We calculate the density and density of states near the Fermi level of 12 crystals of four elements with optB86b-vdW in VASP 6.6.1, and the table below gives the results. The column of mean atomic masses needs no calculation, since the formula fixes it.

| crystal | structure | mean atomic mass (u) | density (g/cm³) | DOS within 0.2 eV of the Fermi level (states/eV per atom) |
|---|---|---|---|---|
| KVCu3S4 | P-43m | 45.44 | 3.56 | 0.470 |
| ZrW2MoN2 | Amm2 | 97.14 | 12.23 | 0.621 |
| LiMgAuPd | F-43m | 83.66 | 8.73 | 0.326 |
| CrFeNiCu | P4mm | 57.52 | 8.57 | 1.032 |
| ZrHfCN | P2/m | 73.93 | 10.04 | 0.256 |
| Ba2RuSnO6 | Fm-3m | 59.04 | 7.13 | 0.469 |
| ZrTiW2N2 | Amm2 | 89.13 | 11.26 | 0.689 |
| Mn3GaCo3Ge | P4mm | 60.50 | 8.61 | 0.910 |
| Nb3GeSnC3 | P3m1 | 63.26 | 6.13 | 0.482 |
| KMnCu3S4 | P-43m | 45.88 | 3.65 | 0.602 |
| Cu2ZnSnS4 | P-42m | 54.93 | 4.56 | 0.090 |
| LiY2MgNi | Cmmm | 53.55 | 3.90 | 0.690 |

The density of states near the Fermi level is highest for CrFeNiCu, at 1.032 states/eV per atom, and lowest for Cu2ZnSnS4, at 0.090 states/eV per atom. Sorting by density leaves the density of states near the Fermi level without a clear pattern. We find nearly the same density for LiMgAuPd and CrFeNiCu, 8.73 g/cm³ and 8.57 g/cm³, while their values of density of states near the Fermi level, 0.326 states/eV per atom and 1.032 states/eV per atom, differ clearly. Among the crystals that contain tin, 3 in all, the mean density of states near the Fermi level is 0.347 states/eV per atom. For the rest it is 0.622 states/eV per atom.